## Computed minimum optical phonon frequency and density in crystals that contain sulfur

Shown below are 7 crystals that contain sulfur with their minimum optical phonon frequency and density. All values were calculated with MACE-MPA-0 using MACE.

```
crystal    structure  min. optical phonon at Γ (cm⁻¹)  density (g/cm³)
MgTiS3            P1                             52.9              2.8
HfP2S6          Fdd2                             26.4              2.8
Cr4AlAuS8      F-43m                             59.7              4.4
SnS2            Pbcn                             38.9              4.4
BaTiSO2       P4/mmm                           -364.5              5.0
La2ZrS2N2      P-6m2                             12.2              5.3
Hg2Pb3S5        C2/m                           -102.0              7.8
```

The minimum optical phonon frequency and the density broadly move in opposite directions: where the minimum optical phonon frequency is higher, the density is mostly lower. Cr4AlAuS8 and HfP2S6 go against this tendency. The minimum optical phonon frequency of Cr4AlAuS8 is higher (59.7 cm⁻¹ against 26.4 cm⁻¹), while its density is higher: 4.4 g/cm³ against 2.8 g/cm³. The highest minimum optical phonon frequency in the table belongs to Cr4AlAuS8 (59.7 cm⁻¹), the lowest to BaTiSO2 (-364.5 cm⁻¹). When a phonon frequency in the table is negative, it is in fact imaginary, and the structure cannot be stable in the form shown.